# Computed product of resistivity and mean free path and Drude plasma energy, elemental crystals

Here we list 11 elemental crystals together with their product of resistivity and mean free path and Drude plasma energy. The values are results of PBEsol calculations that we run in FLEUR MaX-R8.1. A relaxation with PBE provides the crystal structures for these calculations.

```
crystal  structure  resistivity × mean free path (×10⁻¹⁶ Ω m²)  Drude plasma energy (eV)
Li             bcc                                       9.436                       6.7
Pt             fcc                                       3.559                       8.5
W              bcc                                       8.364                       7.5
Ru             hcp                                       4.686                       8.6
Ca             fcc                                      11.783                       4.3
In          I4/mmm                                       7.503                      10.0
Ti             hcp                                      11.747                       3.8
Au             fcc                                       8.717                       8.6
Rh             fcc                                       3.298                       9.8
Ir             fcc                                       3.751                      10.4
Ba             fcc                                      25.638                       2.4
```

The table places Ir at one end of the Drude plasma energy range, with 10.4 eV, and Ba at the other, with 2.4 eV. In most cases, a higher Drude plasma energy goes together with a smaller product of resistivity and mean free path. One departure is seen for In, whose Drude plasma energy of 10.0 eV is higher than the 8.5 eV of Pt, while its product of resistivity and mean free path of 7.503 ×10⁻¹⁶ Ω m² is larger than the 3.559 ×10⁻¹⁶ Ω m² of Pt.